The table below lists the formation energy, density and mean nearest-neighbour distance of 13 crystals of space group Amm2 that contain boron, calculated with PBEsol in VASP.

| crystal | formation energy (eV/atom) | density (g/cm³) | mean nearest-neighbour distance (Å) |
|---|---|---|---|
| FeNiB2 | -0.40 | 7.3 | 1.951 |
| RbAgB2F8 | -2.63 | 3.2 | 1.618 |
| Ga2W2BC | 0.29 | 11.7 | 2.268 |
| Sc3Al2BN6 | -1.22 | 3.5 | 1.851 |
| FePtB2 | -0.17 | 12.3 | 2.015 |
| Ti6BC3 | -0.60 | 5.2 | 2.149 |
| CoAuB2 | 0.27 | 11.7 | 1.917 |
| Lu2AlGaB8 | -0.41 | 7.5 | 1.953 |
| Al2W2BC | 0.15 | 10.8 | 2.129 |
| In2W2BC | 0.34 | 11.8 | 2.334 |
| CsB3C5 | 0.14 | 2.6 | 1.658 |
| CrNi2B3 | -0.35 | 7.0 | 1.954 |
| Al3BP3N | -0.58 | 2.7 | 1.962 |

For most pairs of crystals in the table, the one with the higher density also has the higher formation energy. One departure from the trend concerns Ti6BC3 and CsB3C5. With 5.2 g/cm³ against 2.6 g/cm³, Ti6BC3 has the higher density, but its formation energy (-0.60 eV/atom) is lower than that of CsB3C5 (0.14 eV/atom). Along the series Al2W2BC 10.8 g/cm³, Ga2W2BC 11.7 g/cm³, In2W2BC 11.8 g/cm³, in which one element moves down a group of the periodic table, the density rises at each step.